Point defects in crystals that contain fluorine: density of states near the Fermi level, defect formation energy, outward shift of the neighbours and maximum shift of a host atom

What follows is a table of density of states near the Fermi level, defect formation energy, outward shift of the neighbours and maximum shift of a host atom for 6 point defects in crystals that contain fluorine, computed with r2SCAN in the unnamed code.

| crystal | crystal structure | defect | DOS within 0.4 eV of the Fermi level (states/eV per atom) | defect formation energy (eV) | mean outward shift of neighbours (Å) | max. shift of a host atom (Å) |
|---|---|---|---|---|---|---|
| Ag2F | CdI2 type | Ag vacancy, cell of 26 atoms | 0.10 | -0.567 | 0.06 | 0.1 |
| Ba6NO3F2 | C2/m | Ba vacancy (site 2 of 2), cell of 35 atoms | 0.14 | 0.717 | 0.28 | 0.4 |
| Ta2F | Fmmm | Ta vacancy, cell of 35 atoms | 0.56 | 1.342 | 0.11 | 0.4 |
| CsAgF3 | I4/mcm | Ag vacancy, cell of 29 atoms | 0.22 | 2.010 | 0.28 | 0.5 |
| RbAgF3 | cubic perovskite | F vacancy, cell of 34 atoms | 0.26 | 2.194 | -0.18 | 0.3 |
| TiCoF6 | Fm-3m | F vacancy, cell of 31 atoms | 0.38 | 3.645 | 0.05 | 0.2 |

The defect formation energy and the density of states near the Fermi level mostly move together in this table, with a higher defect formation energy usually meaning a higher density of states near the Fermi level. Compare the F vacancy in RbAgF3 with the Ta vacancy in Ta2F: the defect formation energy is 2.194 eV for the F vacancy in RbAgF3 and 1.342 eV for the Ta vacancy in Ta2F, so the F vacancy in RbAgF3 has the higher defect formation energy. Even so, its density of states near the Fermi level of 0.26 states/eV per atom is lower than the 0.56 states/eV per atom of the Ta vacancy in Ta2F.